## Calculated maximum zone-centre phonon frequency without LO shift, mean nearest-neighbour distance and formation energy for crystals of space group R3m that contain nitrogen

Each of the 16 crystals of space group R3m that contain nitrogen in the table was calculated with MACE-MPA-0 in MACE, and the columns give the maximum zone-centre phonon frequency without LO shift, mean nearest-neighbour distance and formation energy that came out.

```
crystal     max. phonon at Γ, no LO shift (cm⁻¹)  mean nearest-neighbour distance (Å)  formation energy (eV/atom)
Al4Sb2AsN                                  657.9                                2.322                       -0.19
Al4SbAs2N                                  674.4                                2.287                       -0.31
Zr4HfCN4                                   528.1                                2.285                       -1.62
TaNb3CN3                                   564.5                                2.199                       -0.87
Ga7SbAs3N3                                 472.2                                2.176                       -0.08
ZrHf2Cr2N5                                 474.2                                2.174                       -1.23
Hf2Ti2N3                                   547.8                                2.172                       -1.54
Hf2NbCr2N5                                 480.2                                2.157                       -1.09
AlGaIn5N7                                  722.0                                2.070                       -0.17
GaInN2                                     636.2                                2.013                       -0.17
InBSbN                                     650.3                                1.888                        0.10
B5As2P2N                                   855.5                                1.882                       -0.09
CdSiN2                                     979.0                                1.865                       -0.17
BSbN2                                      848.4                                1.736                        0.32
AlBN2                                      963.1                                1.642                       -0.98
AlB4PN4                                   1095.6                                1.609                       -0.69
```

There is a tendency in the table: a larger mean nearest-neighbour distance mostly comes with a lower maximum zone-centre phonon frequency without LO shift. The tendency does not hold for Al4Sb2AsN and Hf2NbCr2N5. The mean nearest-neighbour distance of Al4Sb2AsN is larger, 2.322 Å compared with 2.157 Å, but its maximum zone-centre phonon frequency without LO shift, 657.9 cm⁻¹, is higher than that of Hf2NbCr2N5, 480.2 cm⁻¹.

Of the crystals in the table, 5 contain boron. Their mean maximum zone-centre phonon frequency without LO shift is 882.6 cm⁻¹, while the others have a mean of 612.4 cm⁻¹. Among these crystals, Ga7SbAs3N3 has the lowest maximum zone-centre phonon frequency without LO shift, 472.2 cm⁻¹, while AlB4PN4 has the highest maximum zone-centre phonon frequency without LO shift, 1095.6 cm⁻¹.